Table of minimum direct gaps for crystals that contain nitrogen

The table lists the minimum direct gaps of 7 crystals that contain nitrogen, calculated with GLLB-SC in GPAW. The structures used here are those relaxed with rVV10. The mean atomic mass is not a calculated result. It follows from the formula.

| crystal | minimum direct gap (eV) | mean atomic mass (u) |
|---|---|---|
| AlBN2 (Amm2) | 4.8 | 16.5 |
| GaB3P2N2 (Pmm2) | 2.2 | 24.0 |
| GaB3As2N2 (Pmm2) | 1.3 | 35.0 |
| BSbN2 (C2/m) | 1.2 | 40.1 |
| Ge4NClF4 (Cm) | 4.4 | 41.6 |
| GaN (P6_3/mmc) | 2.9 | 41.9 |
| SiPb2N2Cl2 (C2/m) | 3.9 | 77.3 |

In this table, the minimum direct gap and the mean atomic mass show no clear relation. For the 3 crystals that contain gallium, the minimum direct gap averages 2.1 eV, compared with 3.6 eV for all others. The minimum direct gap ranges from 1.2 eV for BSbN2 to 4.8 eV for AlBN2.